## Calculated minimum direct gap and effective hole mass for crystals of space group C2

The minimum direct gap and effective hole mass tabulated here were calculated for 6 crystals of space group C2. The calculations used r2SCAN+rVV10 and were run in VASP 6.6.1. The crystal structures were relaxed beforehand with PBEsol, a different method from the one used for the values here.

```
crystal,minimum direct gap (eV),hole mass (mₑ)
AuAsP2S7,1.39,0.8
Hf3Ge3N8,2.13,0.9
LaLuTa2O8,4.55,2.0
AuAsP2O7,2.70,2.1
ScInSi2O7,4.24,2.3
Si3GeO8,5.43,2.4
```

The effective hole mass ranges from 0.8 mₑ for AuAsP2S7 up to 2.4 mₑ for Si3GeO8. There is a general tendency for the effective hole mass to be larger where the minimum direct gap is larger, although the pattern is not strict. One departure from the trend involves LaLuTa2O8 and AuAsP2O7. The minimum direct gap is 4.55 eV for LaLuTa2O8 and 2.70 eV for AuAsP2O7, whereas the effective hole mass is 2.0 mₑ and 2.1 mₑ respectively, so the effective hole mass of LaLuTa2O8 is smaller despite its larger minimum direct gap.